Listed here are 10 point defects in crystals that contain gallium together with their change in volume per atom and distance to the site's neighbours. The calculations used SevenNet-l3i5+D3(BJ) as implemented in SevenNet 0.13.0.

| crystal | crystal structure | defect | change in volume (%) | mean distance to neighbours (Å) |
|---|---|---|---|---|
| GaInTe2 | P3m1 | 16.7% Br | -1.634 | 2.97 |
| Ga2TeSe | P6_3mc | P-doped, cell of 32 atoms | -0.914 | 2.35 |
| Ga2In2TeSe3 | P3m1 | 8.33% P | -0.577 | 2.48 |
| Ga2InN3 | P6_3mc | Al-doped, cell of 36 atoms | -0.498 | 1.93 |
| Ga3InSe4 | P3m1 | Ge-doped, cell of 32 atoms | -0.234 | 2.50 |
| Ga4TeSe3 | P3m1 | 8.33% As | 0.149 | 2.42 |
| GaIn3TeSe3 | P3m1 | I-doped, cell of 32 atoms | 0.220 | 2.83 |
| Ga3InAs4 | R3m | Sn-doped, cell of 48 atoms | 1.078 | 2.63 |
| GaIn3N4 | Pm | 6.25% Si | 3.579 | 2.41 |
| GaCuSe2 | I-42d | 25% Tl | 4.163 | 2.67 |

Across these crystals, knowing the change in volume per atom says little about the distance to the site's neighbours.